# Films that contain sulfur: work function and surface energy

For 13 films that contain sulfur, work function and surface energy were calculated with PBE, using SIESTA. The results are collected below.

\begin{tabular}{lrrrr}
\hline
crystal & crystal structure & film & work function (eV) & surface energy (J/m²) \\
\hline
KCrS2(11-20) & R-3m & 3.6 Å & 2.998 & 0.361 \\
ZnCuS2(11-20) & P3m1 & 3.8 Å & 5.708 & 0.435 \\
KNi2S2(101) & I4/mmm & 7.3 Å & 4.027 & 0.435 \\
NiSbS(001) & P2\_13 & 11.9 Å & 4.588 & 0.531 \\
NiS(11-20) & NiAs type & 5.1 Å & 4.943 & 0.617 \\
LiTiS2(10-10) & P-3m1 & 11.7 Å & 4.427 & 0.623 \\
InS(010) & Pnnm & 10.7 Å & 4.136 & 0.706 \\
Cd5Se2S3(11-20) & R-3m & 5.9 Å & 4.756 & 0.723 \\
LiNiSO(11-20) & R3m & 4.6 Å & 4.690 & 0.834 \\
PtTeS(11-20) & P3m1 & 7.7 Å & 5.072 & 0.849 \\
Rb2PtS2(100) & Immm & 5.5 Å & 2.902 & 0.884 \\
Zr3Te2S(10-10) & R32 & 7.4 Å & 3.561 & 1.013 \\
Ti2SO(010) & Imm2 & 12.2 Å & 3.066 & 1.088 \\
\hline
\end{tabular}

At 5.708 eV, the work function of ZnCuS2(11-20) is the largest in the table. At 2.902 eV, that of Rb2PtS2(100) is the smallest. Knowing the surface energy of a crystal in this table says little about its work function.